### Density and volume per atom of crystals of three elements

Here we have calculated the density and volume per atom for 8 crystals of three elements, using r2SCAN+SOC as the method and the unnamed code as the program, and collected the results in a table. The values of mean atomic mass are not outcomes of the calculations but follow from the formula of each crystal.

| crystal | structure | mean atomic mass (u) | density (g/cm³) | volume per atom (Å³) |
|---|---|---|---|---|
| AgInTe2 | I-42d | 119 | 5.816 | 34.1 |
| BaTiO3 | P4mm | 47 | 5.967 | 13.0 |
| BaZrO3 | cubic perovskite | 55 | 6.174 | 14.9 |
| SrCo2As2 | I4/mmm | 71 | 6.502 | 18.1 |
| HfSiO4 | I4_1/amd | 45 | 6.945 | 10.8 |
| KTaO3 | cubic perovskite | 54 | 7.016 | 12.7 |
| CaPd2Ge2 | I4/mmm | 80 | 7.043 | 18.8 |
| LuOs2B2 | I4/mmm | 115 | 14.750 | 13.0 |

- There is a clear trend between the volume per atom and the mean atomic mass. On the whole, the crystals with a larger volume per atom also show a higher mean atomic mass.
- An exception can be found in SrCo2As2 and LuOs2B2. With 18.1 Å³, SrCo2As2 has a larger volume per atom than LuOs2B2 with 13.0 Å³, yet its mean atomic mass (71 u) is lower than the mean atomic mass of LuOs2B2 (115 u).
- Of all the crystals listed, AgInTe2 has the largest volume per atom (34.1 Å³) and HfSiO4 the smallest (10.8 Å³).
- If we separate the crystals that contain oxygen from the others, we find a mean volume per atom of 12.8 Å³ for these 4 and 21.0 Å³ for the remaining ones.